Table of volume per atom and density for crystals of space group C2/m

Calculations with PET-MAD-S 1.6 in UPET 0.3.1 yield the volume per atom and density for 8 crystals of space group C2/m. These values make up the table. No calculation enters the mean atomic mass. It is derived from the formula of each crystal.

| crystal | volume per atom (Å³) | mean atomic mass (u) | density (g/cm³) |
|---|---|---|---|
| TiW4 | 15.97 | 156.65 | 16.283 |
| W2Mo3 | 15.88 | 131.11 | 13.706 |
| ZrHf2TiN4 | 11.30 | 69.01 | 10.141 |
| TiTaNbN3 | 10.30 | 60.62 | 9.777 |
| In2Sn | 26.42 | 116.12 | 7.297 |
| YSc2In3N6 | 12.48 | 50.61 | 6.734 |
| Zn2GeSnO6 | 11.33 | 41.81 | 6.127 |
| TiO | 10.65 | 31.93 | 4.981 |

Among these crystals, In2Sn reaches the largest volume per atom. The crystal with the smallest volume per atom is TiTaNbN3. As a rule, a higher mean atomic mass goes with a larger volume per atom, though the rule need not hold for every pair. One exception is ZrHf2TiN4. Its mean atomic mass of 69.01 u exceeds the 50.61 u of YSc2In3N6, but its volume per atom (11.30 Å³) is smaller than that of YSc2In3N6 (12.48 Å³). Of the crystals in the table, 3 contain nitrogen. Their volume per atom averages 11.36 Å³, against 16.05 Å³ for the others.

Calculations of this kind do not show whether all of these crystals can be made. Some of them exist only on paper.